Computed density and mean nearest-neighbour distance for a set of crystals that contain platinum

The following table reports calculated density and mean nearest-neighbour distance for 11 crystals that contain platinum, obtained with MS2 in GPAW 26.7.0.

```
crystal                density (g/cm³)  mean nearest-neighbour distance (Å)
Fe2NiPt (P4/mmm)                12.277                                 2.53
TaTlPt (half-Heusler)           15.964                                 2.70
Zr3Al3Cu2Pt (P-62m)              7.440                                 2.61
Ni2Pt2Si3Ge (Pm)                10.060                                 2.33
AgPt (WC type)                  16.081                                 2.76
TaGaPt (half-Heusler)           13.778                                 2.59
InPt3 (Cu3Au type)              18.398                                 2.82
PtRu (CsCl type)                16.980                                 2.66
CuPt3 (Cu3Au type)              19.109                                 2.71
PtRh (P4/mmm)                   17.290                                 2.72
ZnPt3 (Cu3Au type)              18.724                                 2.73
```

Among the crystals considered, InPt3 has the largest mean nearest-neighbour distance (2.82 Å), whereas Ni2Pt2Si3Ge has the smallest mean nearest-neighbour distance (2.33 Å). For the majority of entries, a crystal whose mean nearest-neighbour distance is larger than that of another also has a higher density. Comparing AgPt and CuPt3 shows a deviation from this behaviour, since AgPt combines a larger mean nearest-neighbour distance (2.76 Å against 2.71 Å) with a density that is lower (16.081 g/cm³ against 19.109 g/cm³).